### Work function and density of states near the Fermi level of films with (001) faces

For 16 films with (001) faces I have computed the work function and density of states near the Fermi level with PBE, using VASP. The results are collected in the table below. The crystal structures used here had previously been relaxed with PBEsol.

```
crystal	crystal structure	film	work function (eV)	DOS within 0.2 eV of the Fermi level (states/eV per atom)
NiPdGe(001)	P4/nmm	12.4 Å	4.345	0.200
VO2(001)	P4_2/mnm	7.0 Å	4.702	0.447
CoCuTe4(001)	P2_1/c	12.7 Å	4.571	0.580
Rh(001)	fcc	3.8 Å	5.183	2.252
PdSb2(001)	Pa-3	9.7 Å	4.225	0.437
Cd3Cu2O5(001)	–	12 Å, Cu at the surface	5.917	0.704
NbC(001)	rock salt	4.4 Å	3.359	0.357
HfTi4N5(001)	Immm	7.6 Å	3.013	0.530
ZrB12(001)	Fm-3m	11.1 Å	5.239	0.166
ScBi(001)	rock salt	14.9 Å	4.104	0.176
In4Sn(001)	–	13 Å, Sn at the surface	3.932	0.354
Ni5P8Se2(001)	–	14 Å, Se at the surface	4.751	0.348
In(001)	–	11 Å, In at the surface	3.998	0.549
Zr3CN2(001)	I4/mmm	20.8 Å	2.353	0.253
ScSi(001)	Cmcm	7.3 Å	3.623	0.653
WGe2(001)	I4/mmm	12.3 Å	4.470	0.703
```

The density of states near the Fermi level gives little indication of the work function here. The two do not appear to be related in any clear way. Cd3Cu2O5(001) and WGe2(001) have nearly the same density of states near the Fermi level, 0.704 states/eV per atom and 0.703 states/eV per atom, but clearly different work functions: 5.917 eV and 4.470 eV.